Calculations with PET-OMat-S in UPET 0.3.1 gave the shear modulus, bulk modulus, Debye temperature and maximum zone-centre phonon frequency without LO shift shown here. The table contains 11 crystals of space group Cm.

| crystal | shear modulus (GPa) | bulk modulus (GPa) | elastic Debye temperature (K) | max. phonon at Γ, no LO shift (cm⁻¹) |
|---|---|---|---|---|
| Ba4Y2ScAlSe10 | 15.9 | 29.35 | 192.8 | 387 |
| Zn4Al5Au | 17.1 | 68.49 | 225.9 | 293 |
| Zn3HgSe2S2 | 23.9 | 56.06 | 243.4 | 271 |
| In5Sb2AsP2 | 24.7 | 45.67 | 231.7 | 294 |
| Al2In4As3P3 | 31.8 | 59.47 | 298.0 | 371 |
| Ti2TaCo3 | 42.8 | 166.97 | 303.6 | 315 |
| CoNi7SiGe7 | 52.0 | 139.92 | 363.1 | 361 |
| CoCu5Pt | 54.2 | 160.07 | 321.6 | 246 |
| NiCu2Pt | 62.2 | 178.92 | 320.2 | 252 |
| NiCuRu2 | 76.0 | 223.30 | 383.8 | 271 |
| Si6GeSnC4 | 82.7 | 133.05 | 619.6 | 748 |

Among these crystals, the Debye temperature is highest for Si6GeSnC4 (619.6 K). It is lowest for Ba4Y2ScAlSe10 (192.8 K). As a rule, a higher shear modulus comes with a higher Debye temperature. The trend is clear but not strict. Against the trend, the Debye temperature of NiCu2Pt is lower than that of CoNi7SiGe7, at 320.2 K against 363.1 K. This holds although the shear modulus of NiCu2Pt is higher, at 62.2 GPa against 52.0 GPa. The mean Debye temperature is 238.9 K for the 3 crystals that contain aluminium. It is 348.4 K for the remaining crystals.